### Computed density of states near the Fermi level and Fermi velocity of selected elemental crystals

For 6 elemental crystals, the density of states near the Fermi level and Fermi velocity were calculated with RPBE, using VASP 6.6.1, and are summarised in the table. All calculations were performed on structures relaxed with PBE.

| crystal | structure | DOS within 0.2 eV of the Fermi level (states/eV per atom) | mean Fermi velocity (×10⁵ m/s) |
|---|---|---|---|
| Y | hcp | 1.98 | 2.6 |
| Ir | hcp | 1.22 | 5.1 |
| Mo | bcc | 0.62 | 7.9 |
| W | bcc | 0.45 | 8.1 |
| K | bcc | 0.74 | 8.3 |
| Na | hcp | 0.47 | 10.5 |

On the whole, the Fermi velocity is lower where the density of states near the Fermi level is higher, although the tendency is not strict. The tendency does not hold for K compared with Mo. With density of states near the Fermi level values of 0.74 states/eV per atom and 0.62 states/eV per atom, their Fermi velocities are 8.3 ×10⁵ m/s and 7.9 ×10⁵ m/s, so the Fermi velocity of K is higher.